### Band gaps in a set of crystals that contain sodium

The band gaps shown here for 7 crystals that contain sodium were obtained by calculation, with PW91 as the method and Elk 10.4.9 as the program. Before these calculations, the structures had been relaxed with a different method, PBEsol. Unlike the other columns, the mean atomic mass needs no calculation beyond the chemical formula.

```
crystal  structure  band gap (eV)  mean atomic mass (u)
NaF      rock salt          6.379                  21.0
Na3P      P6_3/mmc          0.492                  25.0
Na2ClF      P4/mmm          5.349                  25.1
Na3As     P6_3/mmc          0.174                  36.0
NaBr     rock salt          4.221                  51.4
Na3Bi     P6_3/mmc          0.000                  69.5
NaIn2     P6_3/mmc          0.000                  84.2
```

If we compare the mean atomic mass with the band gap, the one generally rises as the other falls, though not in every case. One exception is Na2ClF compared with Na3P. Although the mean atomic mass of Na2ClF is higher, at 25.1 u against 25.0 u, its band gap of 5.349 eV is larger than the 0.492 eV of Na3P. Na3P and Na2ClF have nearly the same mean atomic mass, 25.0 u and 25.1 u, yet their band gaps differ clearly: 0.492 eV against 5.349 eV.